For 6 crystals of three elements, the degree of spin polarisation near the Fermi level, density of states near the Fermi level and net spin moment per atom were calculated with revPBE in PySCF 2.15.1. The results follow. The geometries come from an earlier relaxation with PBE.

```json
[
  {"crystal": "Al2CoCu", "structure": "P4/mmm", "degree of spin polarisation (%)": 9, "DOS within 0.2 eV of the Fermi level (states/eV per atom)": 0.314, "net moment per atom (μB)": 0.13},
  {"crystal": "Gd3AlC", "structure": "Pm-3m", "degree of spin polarisation (%)": 26, "DOS within 0.2 eV of the Fermi level (states/eV per atom)": 0.517, "net moment per atom (μB)": 4.27},
  {"crystal": "FeCoB2", "structure": "Amm2", "degree of spin polarisation (%)": 32, "DOS within 0.2 eV of the Fermi level (states/eV per atom)": 0.615, "net moment per atom (μB)": 0.23},
  {"crystal": "CaMnSi", "structure": "P4/nmm", "degree of spin polarisation (%)": 34, "DOS within 0.2 eV of the Fermi level (states/eV per atom)": 0.684, "net moment per atom (μB)": 0.72},
  {"crystal": "Mn3GaN", "structure": "Pm-3m", "degree of spin polarisation (%)": 26, "DOS within 0.2 eV of the Fermi level (states/eV per atom)": 0.779, "net moment per atom (μB)": 0.67},
  {"crystal": "Gd3AlB", "structure": "Pm-3m", "degree of spin polarisation (%)": 63, "DOS within 0.2 eV of the Fermi level (states/eV per atom)": 0.993, "net moment per atom (μB)": 4.41}
]
```

The largest net spin moment per atom in the table belongs to Gd3AlB (4.41 μB), the smallest to Al2CoCu (0.13 μB). Crystals with a higher degree of spin polarisation near the Fermi level tend to have a larger net spin moment per atom as well. FeCoB2 and Gd3AlC depart from this. FeCoB2 has the higher degree of spin polarisation near the Fermi level (32 % against 26 %), yet its net spin moment per atom is smaller (0.23 μB against 4.27 μB).